We consider 11 crystals of space group I-42d that contain phosphorus. Their lattice parameter a and band gap were calculated at the PBE level with VASP and are listed in the table. Only the mean atomic mass is not a computed quantity here, as it is determined by the formula.

```
crystal   a (Å)  mean atomic mass (u)  band gap (eV)
CdSnP2   5.9810                 73.27          0.257
MgSnP2   5.9348                 51.24          1.192
MgGeP2   5.7964                 39.72          1.488
ZnSnP2   5.7030                 61.51          0.694
CuPbP2   5.6455                 83.17          0.000
CuSnP2   5.5597                 61.05          0.000
ZnGeP2   5.5005                 49.99          1.157
ZnSiP2   5.4190                 38.85          1.361
CuGeP2   5.3758                 49.53          0.000
CuSiP2   5.3048                 38.39          0.000
LiPN2    4.5549                 16.48          3.803
```

Of all entries, CdSnP2 shows the largest lattice parameter a and LiPN2 the smallest, at 5.9810 Å and 4.5549 Å respectively. In general, the lattice parameter a is larger where the mean atomic mass is higher, with some exceptions.

Compared with MgSnP2, CuPbP2 has a higher mean atomic mass (83.17 u versus 51.24 u) but a lattice parameter a that is smaller (5.6455 Å versus 5.9348 Å), contrary to the general tendency. A further exception is found for CuSnP2 and MgGeP2: CuSnP2 has the higher mean atomic mass (61.05 u against 39.72 u), yet its lattice parameter a of 5.5597 Å is smaller than the value of 5.7964 Å for MgGeP2.